This table holds calculated mean nearest-neighbour distance and in-plane Young's modulus for 18 single layers. The method was PBE+D3, and the program was CP2K.

```
crystal  mean nearest-neighbour distance (Å)  in-plane Young's modulus (N/m)
BN                                    1.4500                             275
AlB3N4                                1.5020                             186
AlBN2                                 1.5379                             152
Al3BN4                                1.6246                             136
AlN                                   1.7993                             117
ZnSnO2                                2.0872                              29
P                                     2.2249                              53
Al2SeS                                2.3925                              77
As                                    2.4984                              31
GaTe                                  2.5807                              56
In2SeS                                2.6118                              51
GaInTe2                               2.6651                              48
CdCl2                                 2.6686                              28
In2Se3                                2.7348                              77
CdBr2                                 2.8107                              27
Sb                                    2.8783                              31
Bi2Se3                                2.9237                              64
CdI2                                  3.0276                              26
```

Of all entries, BN shows the highest in-plane Young's modulus, 275 N/m. At the other end is CdI2, with 26 N/m. A larger mean nearest-neighbour distance usually goes with a lower in-plane Young's modulus in this table. Compare In2Se3 and ZnSnO2. In2Se3 has the larger mean nearest-neighbour distance, 2.7348 Å against 2.0872 Å. Its in-plane Young's modulus, 77 N/m, is still higher than the 29 N/m of ZnSnO2. Group 1: the 4 crystals that contain boron, mean in-plane Young's modulus 187 N/m. Group 2: all others, mean in-plane Young's modulus 51 N/m.